Density and volume per atom of crystals that contain cobalt

We calculated the density and volume per atom of 6 crystals that contain cobalt with PBEsol, using Quantum ESPRESSO 7.5. The results are shown in the table below. Unlike the other columns, the mean atomic mass needs no calculation of this kind. We can work it out from the formula alone.

\begin{tabular}{lrrr}
\hline
crystal & mean atomic mass (u) & density (g/cm³) & volume per atom (Å³) \\
\hline
TaNbCo6 (Fm-3m) & 78.43 & 11.315 & 11.51 \\
Co8SiGe3 (P-6m2) & 59.79 & 9.113 & 10.89 \\
Al6Co2RhRu3 (Cm) & 57.16 & 7.551 & 12.57 \\
AlCoCu (Imma) & 49.82 & 6.788 & 12.19 \\
ZnCo2S4 (spinel) & 44.50 & 4.858 & 15.21 \\
CaMgCo4S8 (F-43m) & 39.76 & 3.897 & 16.94 \\
\hline
\end{tabular}

Of all the crystals in the table, CaMgCo4S8 has the largest volume per atom, at 16.94 Å³, and Co8SiGe3 has the smallest volume per atom, at 10.89 Å³. As a rule, crystals with a higher density have a smaller volume per atom, though the rule does not hold in every case. We can see an exception when we compare TaNbCo6 with Co8SiGe3. TaNbCo6 has the higher density (11.315 g/cm³ against 9.113 g/cm³), and yet its volume per atom of 11.51 Å³ is larger than the 10.89 Å³ of Co8SiGe3. Although each atom in TaNbCo6 takes up more room than in Co8SiGe3, TaNbCo6 is still the denser of the two. This follows from density being the mean atomic mass divided by the volume per atom: the atoms of TaNbCo6 are heavier on average, at 78.43 u compared with 59.79 u.